# Properties of point defects in crystals that contain tungsten: density of states near the Fermi level and change in volume per atom

Listed here are density of states near the Fermi level and change in volume per atom for 11 point defects in crystals that contain tungsten. The values were obtained from calculations with rVV10 in the unnamed plane-wave code.

| crystal | crystal structure | defect | DOS within 0.4 eV of the Fermi level (states/eV per atom) | change in volume (%) |
|---|---|---|---|---|
| W2Mo2Te7Se | Pm | Bi-doped, cell of 24 atoms | 0.38 | -0.6 |
| NbWSe4 | P-6m2 | Cr-doped, cell of 24 atoms | 0.30 | -1.1 |
| VWTe2Se2 | P-6m2 | S-doped, cell of 24 atoms | 0.33 | -0.8 |
| WMoSn2S8 | Pmm2 | Ga-doped, cell of 24 atoms | 0.38 | -0.5 |
| ReWTeS3 | P2_1/m | Cl-doped, cell of 24 atoms | 0.41 | -0.1 |
| NbWSe3S | Pmm2 | Ta-doped, cell of 24 atoms | 0.43 | 0.0 |
| TaWMoS6 | P3m1 | N-doped, cell of 36 atoms | 0.28 | -0.8 |
| HfWTe2S2 | P3m1 | Bi-doped, cell of 24 atoms | 0.57 | 0.8 |
| NbWSeS3 | Cm | Br-doped, cell of 24 atoms | 0.42 | -0.2 |
| V3WTe4S4 | P3m1 | 25% I | 0.46 | 0.7 |
| W2N3 | P6_3/mmc | O-doped, cell of 40 atoms | 0.38 | 0.0 |

At the top of the range in density of states near the Fermi level stands Bi-doped HfWTe2S2 with 0.57 states/eV per atom. At the bottom stands N-doped TaWMoS6 with 0.28 states/eV per atom. Crystals with a higher density of states near the Fermi level mostly have a larger change in volume per atom as well. Not all crystals follow this pattern. For Br-doped NbWSeS3, the density of states near the Fermi level is 0.42 states/eV per atom and thus higher than the 0.38 states/eV per atom of O-doped W2N3, while the change in volume per atom of Br-doped NbWSeS3 (-0.2 %) is smaller than that of O-doped W2N3 (0.0 %). The 7 crystals that contain sulfur have a mean density of states near the Fermi level of 0.42 states/eV per atom, against 0.35 states/eV per atom for the remaining crystals.